## Crystals that contain gallium and their volume per atom, Fermi velocity and formation energy

This table collects calculated volume per atom, Fermi velocity and formation energy for 7 crystals that contain gallium, obtained with LDA as implemented in GPAW.

| crystal | structure | volume per atom (Å³) | mean Fermi velocity (×10⁵ m/s) | formation energy (eV/atom) |
|---|---|---|---|---|
| GaInBi2 | P-4m2 | 33.3 | 6.7 | 0.0297 |
| YGaPb | half-Heusler | 25.4 | 5.3 | −0.2640 |
| GaTe | NiAs type | 24.0 | 9.8 | −0.2293 |
| GaSb | Immm | 22.1 | 12.3 | 0.0094 |
| Ga2Pd | antifluorite | 16.6 | 11.2 | −0.4863 |
| Ga2PtRu | P4/mmm | 13.6 | 7.6 | −0.4972 |
| Ga2IrRu | P4/mmm | 13.3 | 6.3 | −0.4052 |

Of all entries, GaInBi2 has the highest formation energy (0.0297 eV/atom) and Ga2PtRu the lowest (−0.4972 eV/atom). Where the volume per atom is larger, the formation energy is in most cases higher too. This does not hold for YGaPb and GaSb. The volume per atom of YGaPb is larger (25.4 Å³ against 22.1 Å³), while its formation energy is lower (−0.2640 eV/atom against 0.0094 eV/atom).